The following table holds 9 point defects in crystals that contain zinc. For each of them the distance to the site's neighbours and change in volume per atom were calculated with PET-OMat-S, and the program used was UPET.

| crystal | crystal structure | defect | mean distance to neighbours (Å) | change in volume (%) |
|---|---|---|---|---|
| ZnS | P6_3mc | As-doped, cell of 32 atoms | 2.381 | 1.23 |
| CaZn5Cd2O8 | P3m1 | 16.7% In | 2.108 | 0.17 |
| ZnBeS2 | P3m1 | P-doped, −3% biaxial strain in the (0001) plane, cell of 36 atoms | 2.153 | 0.20 |
| ZnO | P6_3mc | 25% Cu | 1.992 | -1.37 |
| HfZn2SnO6 | R3 | In-doped, cell of 40 atoms | 2.114 | 1.20 |
| CaZn2Sb2 | P-3m1 | In-doped, cell of 30 atoms | 2.878 | 1.88 |
| Zn4Te3Se | R3m | I-doped, cell of 32 atoms | 2.902 | 1.35 |
| Zn5Se2S3 | Cm | 10% Ga | 2.423 | 1.83 |
| ZnHg4Se5 | R3m | 8.33% Au | 2.597 | -1.20 |

The change in volume per atom ranges from -1.37 % for ZnO with 25% Cu up to 1.88 % for In-doped CaZn2Sb2. On the whole, the change in volume per atom is larger where the distance to the site's neighbours is larger, although this is a tendency and not a strict rule. One exception: ZnHg4Se5 with 8.33% Au has a larger distance to the site's neighbours than In-doped HfZn2SnO6 (2.597 Å against 2.114 Å), while its change in volume per atom is smaller (-1.20 % against 1.20 %).